**Maximum zone-centre phonon frequency without LO shift, formation energy, density and minimum optical phonon frequency of crystals of space group P-4m2 that contain phosphorus**

Here you will find 11 crystals of space group P-4m2 that contain phosphorus, each with its maximum zone-centre phonon frequency without LO shift, formation energy, density and minimum optical phonon frequency as calculated in UPET at the PET-OMAD-S level.

<table>
<tr><th>crystal</th><th>max. phonon at Γ, no LO shift (cm⁻¹)</th><th>formation energy (eV/atom)</th><th>density (g/cm³)</th><th>min. optical phonon at Γ (cm⁻¹)</th></tr>
<tr><td>Na2InCuP2</td><td>296.07</td><td>-0.27</td><td>4.1</td><td>75</td></tr>
<tr><td>In2PN</td><td>443.80</td><td>0.03</td><td>5.7</td><td>90</td></tr>
<tr><td>Ga3InP4</td><td>359.01</td><td>-0.34</td><td>4.4</td><td>61</td></tr>
<tr><td>Na2InAuP2</td><td>275.93</td><td>-0.22</td><td>5.5</td><td>-46</td></tr>
<tr><td>CsBaInP2</td><td>275.34</td><td>-0.34</td><td>3.7</td><td>-41</td></tr>
<tr><td>Ga2PN</td><td>511.04</td><td>-0.29</td><td>5.0</td><td>132</td></tr>
<tr><td>B2PN</td><td>909.92</td><td>-0.38</td><td>3.2</td><td>400</td></tr>
<tr><td>Ga3InTl2P6</td><td>341.39</td><td>-0.13</td><td>5.5</td><td>35</td></tr>
<tr><td>In6SbAs2P3</td><td>309.20</td><td>-0.16</td><td>5.3</td><td>35</td></tr>
<tr><td>Al2PN</td><td>533.06</td><td>-0.76</td><td>2.8</td><td>212</td></tr>
<tr><td>Ga3InSb2P6</td><td>369.12</td><td>0.02</td><td>4.4</td><td>-25</td></tr>
</table>

As a rule, the formation energy and the density go up together here, though not in every case. It does not hold for Ga3InSb2P6 and Na2InAuP2. Here the crystal with the higher formation energy, Ga3InSb2P6 (0.02 eV/atom against -0.22 eV/atom), is also the one whose density is lower (4.4 g/cm³ against 5.5 g/cm³).

In this table, a negative frequency stands for an imaginary one. An imaginary frequency means the structure is not stable in this form.